### Overview of elastic constant C11, shear modulus and Poisson's ratio in crystals that contain selenium

For 12 crystals that contain selenium, the elastic constant C11, shear modulus and Poisson's ratio were calculated with SevenNet-l3i5 using SevenNet, and the results are given below.

| crystal | structure | C11 (GPa) | shear modulus (GPa) | Poisson's ratio |
|---|---|---|---|---|
| K5AgSe3 | P-62m | 36.22 | 5.18 | 0.38 |
| Na6Se2ClO8F | Fm-3m | 60.76 | 20.11 | 0.27 |
| Zn2CdHg3Se6 | P3m1 | 63.59 | 14.25 | 0.36 |
| Li2TaNbSe6 | R-3 | 69.53 | 24.77 | 0.28 |
| CdPbSeS | R3m | 75.20 | 18.70 | 0.32 |
| InSe | rock salt | 82.47 | 17.13 | 0.34 |
| Ca5Se4O | I4/mmm | 85.58 | 28.91 | 0.25 |
| AlTlSeS | R3m | 86.77 | 20.78 | 0.30 |
| TlBiSeO | P4/mmm | 92.96 | 19.91 | 0.37 |
| HfGeSe4 | I4_1/a | 102.82 | 22.11 | 0.36 |
| MgZn3Se4 | Pm-3m | 104.96 | 31.75 | 0.30 |
| Al3GaSe6 | R-3 | 106.31 | 21.95 | 0.31 |

Where the Poisson's ratio is higher, the shear modulus is usually lower. Against this tendency, HfGeSe4 combines a higher Poisson's ratio than Na6Se2ClO8F (0.36 against 0.27) with a shear modulus that is higher (22.11 GPa against 20.11 GPa). A further exception is TlBiSeO, which has a higher Poisson's ratio than InSe (0.37 against 0.34) but a higher shear modulus (19.91 GPa against 17.13 GPa). The highest Poisson's ratio in the table belongs to K5AgSe3 (0.38), the lowest to Ca5Se4O (0.25).